## Worked example: electron affinity and band gap of films with (100) faces that contain oxygen

The table below lists the electron affinity and band gap of 12 films with (100) faces that contain oxygen, all calculated with HSE06@PBE in GPAW 26.7.0. The crystal structures had been relaxed with PBEsol before these calculations.

```
crystal          crystal structure                     film  electron affinity (eV)  band gap (eV)
Sn3PbO8(100)                  Cmmm                   10.2 Å                   6.784            1.7
SnSiO4(100)                P-42_1m                    6.7 Å                   5.395            3.7
Zn2GeSn2O8(100)               C2/m                   15.6 Å                   5.192            3.4
Hf5Se2O8(100)                    –  12 Å, Se at the surface                   4.398            1.3
Mg3ZnSnO5(100)                   –   9 Å, Sn at the surface                   4.305            2.3
MgGeO3(100)                   Pnma                   10.3 Å                   3.974            3.8
Mg4ZnO5(100)                     –  13 Å, Mg at the surface                   3.885            1.8
MgZnO2(100)                 Pmn2_1                    8.2 Å                   3.289            3.9
AlGaO3(100)                      –  12 Å, Al at the surface                   3.178            5.0
HfSiO4(100)                 P4/nbm                    7.5 Å                   2.851            6.0
HfO2(100)                        –   10 Å, O at the surface                   2.434            6.0
Sr2ZrHfO6(100)                I4/m                    5.7 Å                   1.407            5.1
```

In most cases, the crystal with the larger band gap has the smaller electron affinity. The tendency does not hold for SnSiO4(100) and Mg4ZnO5(100). The band gap of SnSiO4(100) is larger, 3.7 eV against 1.8 eV, but its electron affinity, 5.395 eV, is larger than that of Mg4ZnO5(100), 3.885 eV.